Computed elastic constant C12 and shear modulus for crystals that contain caesium

The table below gives the elastic constant C12 and shear modulus for 9 crystals that contain caesium, all of them calculated with PBEsol in the unnamed code.

```
crystal	structure	C12 (GPa)	shear modulus (GPa)
Cs2PtI4	P4/mmm	2.5	5.02
Cs5RbBr6	P-3m1	7.3	5.82
Cs2TiBr3Cl3	R3m	7.2	6.05
Cs4TiGeCl12	R-3m	7.4	6.09
CsPbI3	cubic perovskite	4.3	7.42
CsSnBr3	cubic perovskite	7.4	9.36
CsAuO	I4/mmm	19.2	9.88
CsLuS2	R-3m	23.0	29.81
CsCrS2	R-3m	31.2	36.07
```

I observe a general tendency for the shear modulus to be higher in crystals whose elastic constant C12 is higher, with some exceptions. I find a departure from this tendency in Cs5RbBr6 and CsPbI3. The elastic constant C12 is 7.3 GPa for Cs5RbBr6 and 4.3 GPa for CsPbI3, so it is higher for Cs5RbBr6, yet the shear modulus of Cs5RbBr6, 5.82 GPa, is lower than the 7.42 GPa of CsPbI3. In this set, the shear modulus is highest for CsCrS2 and lowest for Cs2PtI4, at 36.07 GPa and 5.02 GPa respectively.